Calculated effective hole mass and effective electron mass for crystals that contain nitrogen

The effective hole mass and effective electron mass shown here were calculated for 11 crystals that contain nitrogen with SIESTA at the PBEsol level. Structure relaxation had been done beforehand with r2SCAN. Mean atomic mass follows from the formula alone and is not a result of the calculations.

| crystal | hole mass (mₑ) | mean atomic mass (u) | electron mass (mₑ) |
|---|---|---|---|
| Al2GaIn3N6 (Cm) | 0.413 | 46.0 | 0.14 |
| Y2ScInN4 (P4mm) | 0.357 | 49.2 | 0.21 |
| YSc4GaN6 (Cm) | 0.656 | 35.2 | 0.23 |
| TaAgN2 (R-3m) | 0.323 | 79.2 | 0.33 |
| Ca4HfN4 (P-1) | 2.094 | 43.9 | 0.38 |
| Sc3Al2InN6 (Cm) | 0.411 | 32.3 | 0.42 |
| Sc3AlInN5 (Cm) | 0.615 | 34.7 | 0.44 |
| Hf3Si6Ge3N16 (P1) | 2.177 | 40.9 | 0.50 |
| Zr3Si3N8 (C2) | 1.453 | 33.6 | 0.67 |
| Hf2N2O (C2/m) | 0.875 | 80.2 | 1.40 |
| Sc2AlGaN4 (I-4) | 2.557 | 30.3 | 1.72 |

At 1.72 mₑ, the effective electron mass of Sc2AlGaN4 is the largest in the table. At 0.14 mₑ, that of Al2GaIn3N6 is the smallest. A larger effective electron mass tends to come with a larger effective hole mass. The trend does not always hold. TaAgN2 has a larger effective electron mass than Al2GaIn3N6 (0.33 mₑ against 0.14 mₑ), yet its effective hole mass is smaller: 0.323 mₑ compared with 0.413 mₑ. Averaged over the 4 crystals that contain indium, the effective electron mass is 0.30 mₑ. For the remaining crystals it is 0.75 mₑ.